Crystals of space group P3m1 and their calculated volume per atom and density

For 12 crystals of space group P3m1, the volume per atom and density listed in the table are results of calculations carried out with VASP at the PBEsol level. The column of mean atomic masses derives from the formulas and not from the calculations.

```
crystal,mean atomic mass (u),volume per atom (Å³),density (g/cm³)
GeSn5,111,32.8,5.622
Zn8Se3S5,58,20.4,4.676
Pb3TeSeS,143,29.0,8.202
Si5Sn3,62,25.0,4.116
Si7GeSnC7,30,12.0,4.092
MgCdSn2O4,55,16.2,5.610
LiGa2AgO4,40,12.0,5.505
HfCrN2,65,12.2,8.792
Zn6Te2SeS3,69,22.6,5.045
Zn2HgTe2Se,111,28.2,6.537
ZrVSnC,68,18.8,6.034
Ge2SnTe2Se,100,26.3,6.302
```

On the whole, the volume per atom and the mean atomic mass rise together: where the volume per atom is larger, the mean atomic mass is usually higher too. One departure from the trend concerns Zn8Se3S5 and HfCrN2. Although the volume per atom of Zn8Se3S5 is larger, at 20.4 Å³ compared with 12.2 Å³, its mean atomic mass is lower, 58 u against 65 u. Averaged over the 4 crystals that contain tellurium, the volume per atom is 26.5 Å³, while the other crystals average 18.7 Å³.